Calculated values of change in volume per atom, distance to the site's neighbours and gap between filled and empty levels for 12 germanium-doped crystals that contain sulfur follow. Method: PBEsol. Program: unnamed code.

| crystal | crystal structure | defect | change in volume (%) | mean distance to neighbours (Å) | gap between filled and empty levels (eV) |
|---|---|---|---|---|---|
| SrCu2SiS4 | I-42m | Ge-doped, cell of 32 atoms | 0.888 | 2.218 | 1.025 |
| CdAg2SiS4 | Pmn2_1 | Ge-doped, cell of 32 atoms | 0.859 | 2.236 | 0.915 |
| BeAg2SiS4 | I-4 | Ge-doped, cell of 40 atoms | 0.691 | 2.239 | 1.879 |
| ZnCu2SiS4 | Pmn2_1 | Ge-doped, cell of 32 atoms | 0.902 | 2.249 | 1.046 |
| BeAg2SnS4 | I-4 | Ge-doped, cell of 32 atoms | -1.698 | 2.257 | 0.949 |
| ZnAg2SnS4 | I-42m | Ge-doped, cell of 32 atoms | -1.570 | 2.264 | 0.206 |
| Ga2S3 | P6_1 | Ge-doped, cell of 30 atoms | 0.917 | 2.404 | 0.000 |
| Zn2AlCuS4 | I-42m | Ge-doped, cell of 40 atoms | 1.039 | 2.413 | 0.000 |
| SnS2 | Fd-3m | Ge-doped, cell of 48 atoms | -1.078 | 2.434 | 0.942 |
| Cu2ZnSnS4 | I-4 | Ge-doped, cell of 32 atoms | 2.202 | 2.557 | 0.000 |
| CdS | wurtzite | Ge-doped, cell of 48 atoms | 0.667 | 2.625 | 0.273 |
| Ga4CdBi4S | Cm | Ge-doped, cell of 30 atoms | 0.786 | 2.774 | 0.000 |

A larger distance to the site's neighbours tends to go with a smaller gap between filled and empty levels. The tendency fails for Ge-doped CdS compared with Ge-doped Ga2S3: distance to the site's neighbours 2.625 Å against 2.404 Å, yet gap between filled and empty levels 0.273 eV against 0.000 eV, so its gap between filled and empty levels is larger despite its larger distance to the site's neighbours. Ge-doped ZnCu2SiS4 and Ge-doped ZnAg2SnS4 have nearly the same distance to the site's neighbours (2.249 Å and 2.264 Å) but clearly different gap between filled and empty levels (1.046 eV and 0.206 eV). Mean gap between filled and empty levels: 1.216 eV for the 4 crystals that contain silicon, 0.296 eV for the rest.